This entry records band gap and volume per atom of 9 crystals that contain boron. The values were calculated with PBE, using ABINIT.

| crystal | structure | band gap (eV) | volume per atom (Å³) |
|---|---|---|---|
| BSb | I4/mmm | 0.0 | 15.760 |
| Sc2TiB6 | R-3m | 0.0 | 9.527 |
| ZrHf2B6 | R-3m | 0.0 | 10.079 |
| Ta2AlB6 | R-3m | 0.0 | 9.035 |
| TaMo2B6 | R-3m | 0.0 | 8.974 |
| BaIr2B2 | I4/mmm | 0.0 | 17.874 |
| B6As | R-3m | 2.6 | 9.312 |
| ScBO3 | R-3c | 4.2 | 10.237 |
| BPO4 | I-4 | 7.3 | 10.989 |

The largest volume per atom was found for BaIr2B2, at 17.874 Å³. The smallest volume per atom was that of TaMo2B6, at 8.974 Å³. Across these crystals, the band gap showed no clear dependence on the volume per atom. Although ZrHf2B6 and ScBO3 were close in volume per atom (10.079 Å³, 10.237 Å³), their band gap was not: 0.0 eV for ZrHf2B6, 4.2 eV for ScBO3.